Calculations with PBEsol in VASP 6.6.1 have now been completed for 14 crystals that contain zirconium, and the table presents the resulting mean nearest-neighbour distance, formation energy and density of states near the Fermi level. It remains outside the scope of such calculations to show whether all these crystals can be made, and some are known only on paper.

| crystal | structure | mean nearest-neighbour distance (Å) | formation energy (eV/atom) | DOS within 0.2 eV of the Fermi level (states/eV per atom) |
|---|---|---|---|---|
| Zr3HfC3N | R3m | 2.29 | −1.2416 | 0.16 |
| MgZrAs2 | R-3m | 2.72 | −0.8131 | 0.21 |
| ZrTi3Si4 | Pm | 2.50 | −0.8717 | 0.30 |
| Zr4AlGaC2 | P-6m2 | 2.46 | −0.7579 | 0.34 |
| ZrVTe8 | P422 | 2.83 | −0.3909 | 0.38 |
| Sr2ZrCrO6 | P4/mmm | 2.10 | −2.8862 | 0.39 |
| ZrCuGe2 | P4/nmm | 2.59 | −0.5636 | 0.42 |
| ZrTa3Si4 | Pmm2 | 2.65 | −0.3710 | 0.45 |
| Zr2Ni2Si3Ge | Pm | 2.44 | −0.4822 | 0.56 |
| Zr4CuAg | C2/m | 2.88 | −0.1146 | 0.67 |
| ZrNi2Sb | P6_3/mmc | 2.58 | −0.6217 | 0.74 |
| Zr3Zn | Pmm2 | 2.99 | −0.0333 | 1.03 |
| Zr2VW3 | Cmmm | 2.68 | 0.1166 | 1.04 |
| ZrTiIr4 | F-43m | 2.72 | −0.5333 | 1.08 |

The largest mean nearest-neighbour distance in the table belongs to Zr3Zn (2.99 Å), the smallest to Sr2ZrCrO6 (2.10 Å). In general, the larger the mean nearest-neighbour distance, the higher the formation energy, with some exceptions. One departure from the trend concerns MgZrAs2 and Zr2Ni2Si3Ge. With a mean nearest-neighbour distance of 2.72 Å, MgZrAs2 lies above Zr2Ni2Si3Ge at 2.44 Å, but its formation energy, −0.8131 eV/atom, is lower than that of Zr2Ni2Si3Ge, −0.4822 eV/atom. A further exception is found for ZrVTe8 and Zr2VW3. The mean nearest-neighbour distance of ZrVTe8 is larger (2.83 Å against 2.68 Å), yet its formation energy is lower than that of Zr2VW3 (−0.3909 eV/atom against 0.1166 eV/atom).